The values in this table come from HSE06 calculations in VASP and cover the volume per atom, formation energy and band gap of 8 crystals of space group I-42m. The calculations do not produce the mean atomic mass. It comes directly from the chemical formula.

```
crystal     volume per atom (Å³)  formation energy (eV/atom)  mean atomic mass (u)  band gap (eV)
NbCu3Te4                  27.385                     -0.2076                 99.24          0.481
Li2AgPSe4                 23.331                     -0.6585                 58.58          2.379
InCd2CuSe4                26.906                     -0.6714                 89.88          1.069
GaAgHg2Te4                33.076                     -0.3381                136.15          0.551
AlGaTl2Se4                26.790                     -0.7576                102.67          1.100
NaAlHg2S4                 24.342                     -0.7683                 72.42          2.002
AlAgHg2S4                 23.640                     -0.5480                 83.03          1.601
AlAgHg2Te4                33.030                     -0.3886                130.80          0.948
```

The volume per atom ranges from 23.331 Å³ for Li2AgPSe4 to 33.076 Å³ for GaAgHg2Te4. A larger band gap tends to go with a smaller volume per atom in this table. The tendency does not hold between GaAgHg2Te4 and NbCu3Te4: the band gap is 0.551 eV for GaAgHg2Te4 and 0.481 eV for NbCu3Te4, but the volume per atom is 33.076 Å³ for GaAgHg2Te4 and 27.385 Å³ for NbCu3Te4, so GaAgHg2Te4 has the larger volume per atom.